# Calculated density of states near the Fermi level, outward shift of the neighbours, maximum shift of a host atom and defect formation energy for point defects in crystals that contain phosphorus

Below are density of states near the Fermi level, outward shift of the neighbours, maximum shift of a host atom and defect formation energy of 7 point defects in crystals that contain phosphorus. All values come from PBEsol calculations in VASP 6.6.1.

```
crystal	crystal structure	defect	DOS within 0.4 eV of the Fermi level (states/eV per atom)	mean outward shift of neighbours (Å)	max. shift of a host atom (Å)	defect formation energy (eV)
Nb4AsP3	Pmm2	Nb vacancy (site 1 of 4), cell of 31 atoms	0.46	-0.038	0.08	4.9
MgPd5P	P4/mmm	Mg-on-P antisite, cell of 28 atoms	0.48	0.092	0.09	2.7
Mg4PbAs2P2	P4/mmm	Pb vacancy, cell of 35 atoms	0.52	0.132	0.29	2.3
In4AsP3	R-3m	P-on-In antisite (next to 6 P), cell of 32 atoms	0.41	-0.117	0.36	0.5
AlGa4PN4	R3m	Ga vacancy (site 1 of 4), cell of 29 atoms	0.07	0.036	0.67	-0.2
Al4In2PN5	P3m1	Al vacancy (site 4 of 4), cell of 35 atoms	0.07	0.115	0.74	1.6
Au2PbP2	Cmcm	Au vacancy (3-fold site), cell of 29 atoms	0.31	-0.183	1.04	0.8
```

The density of states near the Fermi level and the maximum shift of a host atom largely run against each other: a higher density of states near the Fermi level usually comes with a smaller maximum shift of a host atom. Against this tendency, the Pb vacancy in Mg4PbAs2P2 has a higher density of states near the Fermi level than the Nb vacancy in Nb4AsP3 (0.52 states/eV per atom against 0.46 states/eV per atom) and still a larger maximum shift of a host atom (0.29 Å against 0.08 Å). The maximum shift of a host atom ranges from 0.08 Å for the Nb vacancy in Nb4AsP3 to 1.04 Å for the Au vacancy in Au2PbP2.

The defects carry no charge, and atoms added or removed are taken from or given to the pure elements.